**Data for crystals of space group Pmn2_1: volume per atom and density**

For 9 crystals of space group Pmn2_1, the volume per atom and density were calculated with PBEsol, using VASP 6.6.1. The values are given in the table below. Unlike the other columns, the mean atomic mass was not calculated but derived from the formula.

<table>
<tr><th>crystal</th><th>mean atomic mass (u)</th><th>volume per atom (Å³)</th><th>density (g/cm³)</th></tr>
<tr><td>MgHf2CdO6</td><td>58.97</td><td>11.69</td><td>8.38</td></tr>
<tr><td>ZnCdO2</td><td>52.45</td><td>13.79</td><td>6.32</td></tr>
<tr><td>LaAlBi2O6</td><td>67.98</td><td>15.37</td><td>7.35</td></tr>
<tr><td>FeAsCl</td><td>55.41</td><td>15.69</td><td>5.86</td></tr>
<tr><td>Cu3AsS4</td><td>49.23</td><td>17.75</td><td>4.60</td></tr>
<tr><td>ZnCu2GeS4</td><td>49.17</td><td>18.19</td><td>4.49</td></tr>
<tr><td>InPd2Sb</td><td>112.36</td><td>18.99</td><td>9.82</td></tr>
<tr><td>Ca2Cl3F</td><td>34.25</td><td>20.68</td><td>2.75</td></tr>
<tr><td>ZnCdTe2</td><td>108.25</td><td>30.94</td><td>5.81</td></tr>
</table>

- The highest density in the table is found for InPd2Sb (9.82 g/cm³), the lowest for Ca2Cl3F (2.75 g/cm³).
- As a rule, the crystals with the higher density are also those with the higher mean atomic mass.
- This does not hold for MgHf2CdO6 and ZnCdTe2. The density of MgHf2CdO6 is higher (8.38 g/cm³ against 5.81 g/cm³), but its mean atomic mass is lower (58.97 u against 108.25 u).
- ZnCdTe2 is the less dense of the two although its atoms are heavier. This is explained by the larger volume per atom of ZnCdTe2, 30.94 Å³ against 11.69 Å³ for MgHf2CdO6. Since density is the mean atomic mass divided by the volume per atom, the larger volume outweighs the larger mass.
- Although the density of FeAsCl (5.86 g/cm³) is close to that of ZnCdTe2 (5.81 g/cm³), their mean atomic mass differs clearly: 55.41 u against 108.25 u.